The table below lists the lattice parameter a and density of 6 crystals of space group P4/mmm that contain phosphorus. All values were calculated with HSE06 in the unnamed plane-wave code.

```
crystal   a (Å)  density (g/cm³)
Ga2PN      3.35              5.8
InP2BrO4   3.48              5.2
GaAu5P     4.30             14.4
GaNi5P     3.57              8.3
GaRh5P     3.90             10.6
GaPd5P     3.89             10.2
```

There is a general tendency for a higher density to go with a larger lattice parameter a. Do not expect it to hold for every pair. The trend does not hold for Ga2PN compared with InP2BrO4. Although Ga2PN has the higher density, 5.8 g/cm³ against 5.2 g/cm³, its lattice parameter a of 3.35 Å is smaller than the 3.48 Å of InP2BrO4. The largest lattice parameter a in the table belongs to GaAu5P, at 4.30 Å. At the other end, Ga2PN has the smallest lattice parameter a, at 3.35 Å.